The table lists the Fermi velocity and density of states near the Fermi level of 8 crystals that contain aluminium, calculated with PBE in GPAW 26.7.0. The mean atomic mass column is derived from the formula, not from the calculations.

```
crystal,mean Fermi velocity (×10⁵ m/s),mean atomic mass (u),DOS within 0.2 eV of the Fermi level (states/eV per atom)
NbAl2Ni (I-4m2),2.86,51.39,0.9
NbAl (WC type),4.78,59.94,0.7
NbAlCoCu (P4mm),3.46,60.59,0.7
Al3In (Pmmm),11.73,48.94,0.4
BaAlSi (P-6m2),4.42,64.13,0.5
AlCu2Ag (Heusler),12.38,65.49,0.3
NbAl (R-3m),4.69,59.94,0.7
Al2SbP (P4/mmm),5.74,51.67,0.5
```

The Fermi velocity and the density of states near the Fermi level tend to move in opposite directions across the table. The tendency does not hold for NbAl (WC type) and BaAlSi. Although NbAl (WC type) has a higher density of states near the Fermi level (0.7 states/eV per atom, against 0.5 states/eV per atom for BaAlSi), its Fermi velocity of 4.78 ×10⁵ m/s is higher than the 4.42 ×10⁵ m/s of BaAlSi. The highest Fermi velocity here belongs to AlCu2Ag (12.38 ×10⁵ m/s), and the lowest to NbAl2Ni (2.86 ×10⁵ m/s).